The minimum direct gap and ionisation energy of 16 films with (001) faces are tabulated below. I obtained them from calculations with HSE06@PBE, carried out in GPAW. I did not relax the structures in this step. They had been relaxed with r2SCAN beforehand.

```
crystal       crystal structure    film  minimum direct gap (eV)  ionisation energy (eV)
Li4PH(001)               I4_1/a   9.0 Å                     2.37                     3.8
Li4HN(001)               I4_1/a   9.8 Å                     2.10                     3.2
CaZnF4(001)              I4_1/a  11.0 Å                     7.51                    10.3
Na3SbS4(001)              I-43m  14.2 Å                     3.14                     6.9
InI(001)                   Cmcm   9.3 Å                     2.33                     5.6
YN(001)               rock salt  14.6 Å                     1.33                     3.9
SiGeO4(001)             P-42_1m  16.7 Å                     2.92                     7.7
ZnS(001)               P4_2/mnm   7.6 Å                     3.76                     7.0
NaCl(001)             rock salt  11.2 Å                     6.38                     7.7
Ta2O5(001)                 C2/c   8.0 Å                     4.88                     9.5
InCl(001)                  Cmcm   9.0 Å                     2.66                     5.6
PbF2(001)              P4_12_12  12.1 Å                     5.62                     7.5
GeO2(001)              P4_12_12   9.0 Å                     4.08                     9.4
AgCl(001)             rock salt   8.2 Å                     4.09                     6.6
SnO2(001)                  Pbcn   5.2 Å                     2.43                     8.6
Ag2CO3(001)              P2_1/m  14.8 Å                     2.19                     7.4
```

Of all entries, CaZnF4(001) shows the largest minimum direct gap (7.51 eV), while YN(001) shows the smallest minimum direct gap (1.33 eV). I see a tendency for the ionisation energy to follow the minimum direct gap: where the minimum direct gap is larger, the ionisation energy is mostly higher too. I find that AgCl(001) and SnO2(001) break the tendency. AgCl(001) has the larger minimum direct gap (4.09 eV to 2.43 eV), while its ionisation energy, 6.6 eV, is lower than that of SnO2(001), 8.6 eV. A further counterexample is InCl(001) compared with Ag2CO3(001). The minimum direct gap of InCl(001) is larger (2.66 eV vs. 2.19 eV), while its ionisation energy of 5.6 eV is lower than the 7.4 eV I computed for Ag2CO3(001).